Calculated outward shift of the neighbours, defect formation energy and maximum shift of a host atom for point defects in crystals that contain silicon

This table gathers calculated outward shift of the neighbours, defect formation energy and maximum shift of a host atom for 6 point defects in crystals that contain silicon. The calculations were done in MACE with MACE-MPA-0.

\begin{tabular}{lrrrrr}
\hline
crystal & crystal structure & defect & mean outward shift of neighbours (Å) & defect formation energy (eV) & max. shift of a host atom (Å) \\
\hline
Si2Ge3C3 & P3m1 & Ge vacancy (site 2 of 3), cell of 31 atoms & -0.30 & -1.563 & 0.44 \\
Si4GeC3 & Amm2 & Si vacancy (next to 2 C), cell of 31 atoms & 0.10 & 0.539 & 0.45 \\
HfTi3Ni4Si4 & P-43m & Ni-on-Ti antisite, cell of 24 atoms & 0.01 & 2.229 & 0.05 \\
CoNiSi4 & P4/mmm & Co vacancy, −2\% biaxial strain in the (001) plane, cell of 23 atoms & -0.07 & 2.801 & 0.07 \\
V2Si3C5 & P3m1 & Si vacancy (site 2 of 3), cell of 39 atoms & 0.24 & 5.344 & 0.50 \\
ZnSiO3 & Imm2 & Si vacancy (site 2 of 2), cell of 29 atoms & 0.24 & 11.685 & 1.00 \\
\hline
\end{tabular}

The largest maximum shift of a host atom belongs to the Si vacancy in ZnSiO3 (1.00 Å). The smallest maximum shift of a host atom belongs to the Ni-on-Ti antisite in HfTi3Ni4Si4 (0.05 Å). On the whole, the outward shift of the neighbours goes up with the maximum shift of a host atom: where the maximum shift of a host atom is larger, the outward shift of the neighbours tends to be larger too. Not every pair fits. The Ge vacancy in Si2Ge3C3 has a maximum shift of a host atom of 0.44 Å and the Ni-on-Ti antisite in HfTi3Ni4Si4 one of 0.05 Å, so the maximum shift of a host atom of the Ge vacancy in Si2Ge3C3 is larger, but the outward shift of the neighbours of the Ge vacancy in Si2Ge3C3 is smaller: −0.30 Å, compared with 0.01 Å for the Ni-on-Ti antisite in HfTi3Ni4Si4.